### Calculated density and volume per atom for crystals that contain zirconium

For 8 crystals that contain zirconium, the table gives the density and volume per atom. These values come from calculations with BEEF-vdW, carried out in VASP 6.6.1. The mean atomic mass in the table is taken from the formula rather than from the calculations.

```
crystal	mean atomic mass (u)	density (g/cm³)	volume per atom (Å³)
ZrO2 (P2_1/c)	41.07	5.623	12.130
ZrSnO4 (P-4m2)	45.66	6.336	11.965
ZrSnO4 (Pmmn)	45.66	6.358	11.925
ZrSi2 (Cmcm)	49.13	4.875	16.736
ZrHfO4 (Pc)	55.62	7.738	11.936
Zr3HfCN3 (Pm-3m)	63.27	8.555	12.282
Zr5ZnPb3 (P6_3/mcm)	127.01	9.360	22.533
ZrTa4 (I4/m)	163.00	14.059	19.253
```

If we compare the mean atomic mass with the volume per atom, we find that the two rise together for the most part. ZrHfO4 does not fit this tendency: its mean atomic mass is higher than that of ZrO2 (55.62 u against 41.07 u), yet its volume per atom is smaller (11.936 Å³ against 12.130 Å³). No crystal in the table exceeds Zr5ZnPb3 in volume per atom, which reaches 22.533 Å³ there, and none falls below ZrSnO4 (Pmmn), at 11.925 Å³. Grouping by whether they contain oxygen, we find a mean volume per atom of 11.989 Å³ for the 4 that do and 17.701 Å³ for those that do not.